### Net spin moment per atom and lattice parameter a calculated for crystals of space group I4_1md

Calculated values of the net spin moment per atom and lattice parameter a are reported for 6 crystals of space group I4_1md. All calculations were performed with GPAW at the PBEsol level.

| crystal | net moment per atom (μB) | a (Å) |
|---|---|---|
| TaVO4 | 0.333 | 6.6383 |
| HfVO4 | 0.167 | 6.6278 |
| CeAlSi | 0.285 | 4.1525 |
| TaCrO4 | 0.500 | 6.5814 |
| CeAlSn | 0.337 | 4.3519 |
| CeAlGe | 0.303 | 4.1932 |

A clear connection between net spin moment per atom and lattice parameter a cannot be established from these data. In the series CeAlSi 0.285 μB, CeAlGe 0.303 μB, CeAlSn 0.337 μB, where a single element is replaced by the next member down its group, the net spin moment per atom increases at every step.